Using VASP and LDA, the mean nearest-neighbour distance and band gap were calculated for 9 crystals of four elements, as listed in the table below.

\begin{tabular}{lrr}
\hline
crystal & mean nearest-neighbour distance (Å) & band gap (eV) \\
\hline
SrNbAsS6 (P312) & 2.4367 & 0.000 \\
Si7GeSnC7 (R3m) & 1.9417 & 0.000 \\
In3AsPN (P3m1) & 2.3556 & 0.000 \\
Si3GeSnC3 (P3m1) & 1.9762 & 0.000 \\
B3AsPN (P3m1) & 1.7895 & 0.357 \\
Zn6Te4SeS (P3) & 2.4421 & 0.741 \\
Sc2AlInN4 (Pmm2) & 2.1519 & 1.123 \\
BaTi2PbO6 (Fm-3m) & 2.1231 & 1.770 \\
LaYAl2O6 (P4/mmm) & 1.9901 & 3.108 \\
\hline
\end{tabular}

Sorting the crystals by mean nearest-neighbour distance does not bring any clear order into the band gap. For the 3 crystals that contain arsenic, the mean band gap is 0.119 eV, while the other crystals average 1.124 eV. Keep in mind that LDA usually underestimates band gaps compared with measurement. Calculations of this kind do not show whether all of these crystals can actually be made, and some of them exist only on paper.